For 8 films with (10-10) faces, the work function, mean nearest-neighbour distance, surface energy and density of states near the Fermi level were calculated with r2SCAN, using the unnamed plane-wave code. The table collects the results.

| crystal | crystal structure | film | work function (eV) | mean nearest-neighbour distance (Å) | surface energy (J/m²) | DOS within 0.2 eV of the Fermi level (states/eV per atom) |
|---|---|---|---|---|---|---|
| CoS(10-10) | NiAs type | 8.6 Å | 5.3 | 2.2377 | 0.715 | 0.8 |
| CaGa2(10-10) | P6_3/mmc | 3.8 Å | 3.3 | 2.6393 | 1.054 | 0.6 |
| Pd(10-10) | hcp | 19.2 Å | 5.2 | 2.7068 | 1.557 | 2.0 |
| VMoN2(10-10) | P-3m1 | 7.2 Å | 4.4 | 2.0202 | 2.359 | 0.6 |
| Mo2C(10-10) | P-31m | 4.5 Å | 4.2 | 2.0597 | 3.170 | 0.9 |
| Re2C(10-10) | P6_3/mmc | 5.0 Å | 4.7 | 2.0362 | 3.287 | 0.6 |
| ZrTa2C3(10-10) | P-3m1 | 11.0 Å | 4.5 | 2.1145 | 3.739 | 0.3 |
| LiC6(10-10) | P6/mmm | 14.9 Å | 5.6 | 1.5206 | 4.008 | 0.2 |

Pd(10-10) has the largest mean nearest-neighbour distance in the table, 2.7068 Å, and LiC6(10-10) has the smallest, at 1.5206 Å. Crystals with a larger mean nearest-neighbour distance mostly have a lower surface energy. The tendency does not hold for ZrTa2C3(10-10) and VMoN2(10-10). The mean nearest-neighbour distance of ZrTa2C3(10-10) is larger (2.1145 Å against 2.0202 Å), but its surface energy is higher (3.739 J/m² against 2.359 J/m²).